Below you'll find 8 crystals of space group Ama2 that contain selenium with their formation energy and band gap. These are calculated values. The method was PBE, run in VASP 6.6.1. Unlike the other columns, the mean atomic mass is fixed by the formula.

```
crystal      formation energy (eV/atom)  mean atomic mass (u)  band gap (eV)
In2CdTe2Se2                       -0.46                107.88           0.20
In2CdSe4                          -0.56                 93.99           0.53
In2CuAgSe4                        -0.39                 89.62           0.00
GaInAg2Se4                        -0.37                 89.52           0.00
SrCu2SnSe4                        -0.71                 81.16           0.32
SrTiCu2Se4                        -0.94                 72.31           0.76
ZnAl2Se4                          -0.81                 62.18           1.60
AlCuSiSe4                         -0.41                 62.07           0.00
```

Formation energy and band gap mostly move in opposite directions. Where the formation energy is higher, the band gap is usually smaller. Compare In2CdSe4 with SrCu2SnSe4. In2CdSe4 has the higher formation energy of the two, -0.56 eV/atom against -0.71 eV/atom. Its band gap is still larger, 0.53 eV against 0.32 eV. 4 crystals in the table contain indium. Their mean band gap is 0.18 eV, against 0.67 eV for the others.